## Data on crystals of space group Cmcm: bulk modulus and band gap

The table below lists the bulk modulus and band gap of 6 crystals of space group Cmcm, calculated with PBEsol in the unnamed code.

```
crystal  bulk modulus (GPa)  band gap (eV)
WO3                     162           1.35
ZrSi2                   133           0.00
ScAl                     76           0.00
Ga                       52           0.00
SnS                      41           0.03
Ca3SnH2                  38           0.06
```

No clear connection between bulk modulus and band gap appears in these data.

As is usual for PBEsol, the band gaps here are likely smaller than measured.